Volume per atom, density and formation energy across crystals that contain sulfur

Below are volume per atom, density and formation energy of 12 crystals that contain sulfur. None of the values is measured. They were computed in CP2K 2026.2 with LDA.

```
crystal,structure,volume per atom (Å³),density (g/cm³),formation energy (eV/atom)
Zn6TeSeS4,P3m1,20.6,4.89,-0.765
Bi2Te2S,R3m,29.8,7.85,-0.240
Sc2GeS4,I-4m2,19.3,3.58,-1.560
GeBi2Te2S2,I-4m2,28.6,6.71,-0.034
Cd2SeS,C2,25.9,5.38,-0.596
TiS2,CdI2 type,17.3,3.59,-1.552
Ga2Se3S2,Cm,22.2,4.71,-0.409
Hg6Te2Se3S,P3m1,29.4,8.12,-0.166
SiSeS,Ima2,24.6,3.13,-0.543
MgCd3HgS5,R3m,24.1,4.98,-0.742
MgSnS2,P-6m2,27.9,3.08,-0.654
ZrSnTe2S2,P3m1,25.4,5.76,-0.780
```

- Sorting by volume per atom roughly sorts by formation energy too. The crystals with a larger volume per atom mostly show a higher formation energy.
- Not every pair fits. For MgSnS2, the volume per atom is 27.9 Å³, larger than the 22.2 Å³ of Ga2Se3S2. Its formation energy of −0.654 eV/atom is lower than the −0.409 eV/atom of Ga2Se3S2.
- Bi2Te2S and GeBi2Te2S2 form another exception. Bi2Te2S has the larger volume per atom, at 29.8 Å³ against 28.6 Å³. Yet its formation energy is lower, at −0.240 eV/atom against −0.034 eV/atom.
- The largest volume per atom belongs to Bi2Te2S, at 29.8 Å³. The smallest belongs to TiS2, at 17.3 Å³.
- A mean volume per atom of 26.8 Å³ holds for the 5 crystals that contain tellurium. The remaining ones average 23.0 Å³.